In this exercise we look at 16 crystals that contain gallium. Their mean nearest-neighbour distance and band gap were calculated with r2SCAN, using VASP, and are listed in the table. The mean atomic mass follows from the chemical formula alone and did not need any calculation.

```
crystal        structure  mean atomic mass (u)  mean nearest-neighbour distance (Å)  band gap (eV)
GaPt               P2_13                   132                                 2.60           0.00
RbGa6Au4           P-6m2                   117                                 2.75           0.00
GaAgTeS       I2_12_12_1                    84                                 2.46           1.04
Ga4Sb2AsP             Pm                    79                                 2.46           0.00
Al3Ga3Sb4As2        Pmm2                    77                                 2.58           0.44
Ga2SbP              Pmm2                    73                                 2.49           0.54
GaInAsP               Pm                    73                                 2.45           0.71
GaCd2AuO4           Aem2                    69                                 2.00           0.00
Ga2In2AsN3          P3m1                    61                                 2.07           0.00
Ga8AsP7               Cm                    53                                 2.36           1.79
AlGa2SbN2           P3m1                    53                                 2.07           0.00
AlGaAsN               P1                    46                                 2.06           0.00
MgAl2Ga2CdO8        Imm2                    33                                 1.95           3.48
ScGaO3               R32                    33                                 2.00           4.55
GaAlN2                Pm                    31                                 1.90           3.42
Sc3Al4GaN8            Cm                    27                                 1.93           3.63
```

In most cases, a crystal with a higher mean atomic mass also has a larger mean nearest-neighbour distance. Against this tendency, GaCd2AuO4 has a higher mean atomic mass than Ga8AsP7 (69 u against 53 u) and still a smaller mean nearest-neighbour distance (2.00 Å against 2.36 Å). Likewise, GaAgTeS does not fit the pattern when set beside Al3Ga3Sb4As2. Its mean atomic mass is higher (84 u against 77 u), yet the mean nearest-neighbour distance of GaAgTeS is smaller than that of Al3Ga3Sb4As2, 2.46 Å against 2.58 Å. Of all the crystals listed, RbGa6Au4 has the largest mean nearest-neighbour distance (2.75 Å) and GaAlN2 the smallest (1.90 Å).